## Calculated Fermi velocities of crystals that contain silicon

Given: the Fermi velocities of 15 crystals that contain silicon, as calculated with LDA (VWN) in FLEUR. The structures had been relaxed beforehand with a different method, PBEsol. The mean atomic mass needs no calculation of the crystal. The formula gives it.

```
crystal                mean Fermi velocity (×10⁵ m/s)  mean atomic mass (u)
Mn3Si (Fm-3m)                                   1.691                    48
TaSiGe (I4mm)                                   7.566                    94
NiSi (Pmmn)                                     5.897                    43
Fe3Si (Fm-3m)                                   1.787                    49
CoNiSi (half-Heusler)                           1.985                    49
Ru2SiGe (P4/mmm)                                8.879                    76
VSiGe (I4mm)                                    4.844                    51
PtSi (CsCl type)                                9.499                   112
WSiC2 (P3m1)                                    4.596                    59
ZrNbSi2 (Pmmm)                                  5.131                    60
NiPtSi (half-Heusler)                           6.772                    94
TaSiC2 (R3m)                                    3.721                    58
V2FeSi (Heusler)                                2.430                    46
NiIrSi (half-Heusler)                           3.609                    93
LuIn2Si (P4/mmm)                                7.397                   108
```

At 9.499 ×10⁵ m/s, the Fermi velocity of PtSi is the highest. At 1.691 ×10⁵ m/s, that of Mn3Si is the lowest. As a tendency, the Fermi velocity is higher where the mean atomic mass is higher.

Compare NiIrSi and NiSi: NiIrSi has the higher mean atomic mass (93 u, 43 u), but the lower Fermi velocity (3.609 ×10⁵ m/s, 5.897 ×10⁵ m/s). For the 3 crystals that contain germanium, the mean Fermi velocity is 7.096 ×10⁵ m/s. For the rest it is 4.543 ×10⁵ m/s. NiPtSi and NiIrSi nearly match in mean atomic mass (94 u, 93 u). In Fermi velocity they clearly do not (6.772 ×10⁵ m/s, 3.609 ×10⁵ m/s).